Numerical results for films that contain zinc: ionisation energy, electron affinity and band gap

The table lists the calculated ionisation energy, electron affinity and band gap of 9 films that contain zinc. All values were obtained with r2SCAN+D4 in the unnamed code. Before these calculations, all structures had been relaxed with r2SCAN.

| crystal | crystal structure | film | ionisation energy (eV) | electron affinity (eV) | band gap (eV) |
|---|---|---|---|---|---|
| MgZn2Cd3O6(10-10) | P31m | 15.2 Å | 5.8 | 4.68 | 1.140 |
| HgZnTe2(11-20) | R3m | 11.1 Å | 5.2 | 4.04 | 1.210 |
| MgZn3Cd2O6(10-10) | P31m | 5.1 Å | 5.8 | 4.04 | 1.786 |
| ZnHgTeSe(11-20) | P3m1 | 6.4 Å | 5.6 | 3.80 | 1.822 |
| ZnCd2S3(100) | C2 | 18.0 Å | 6.3 | 4.25 | 2.035 |
| ZnSe(11-20) | wurtzite | 8.1 Å | 6.1 | 3.45 | 2.687 |
| Zn2BeSe2S(11-20) | P3m1 | 7.6 Å | 6.1 | 3.11 | 3.038 |
| MgZnSe2(11-20) | P3m1 | 6.2 Å | 6.2 | 3.16 | 3.054 |
| MgZn4S5(100) | Imm2 | 7.6 Å | 6.4 | 3.20 | 3.196 |

Crystals with a larger band gap tend to have a smaller electron affinity. MgZn4S5(100) and Zn2BeSe2S(11-20) depart from this tendency. The band gap of MgZn4S5(100) is larger (3.196 eV against 3.038 eV), but its electron affinity is larger (3.20 eV against 3.11 eV). The band gap ranges from 1.140 eV for MgZn2Cd3O6(10-10) to 3.196 eV for MgZn4S5(100).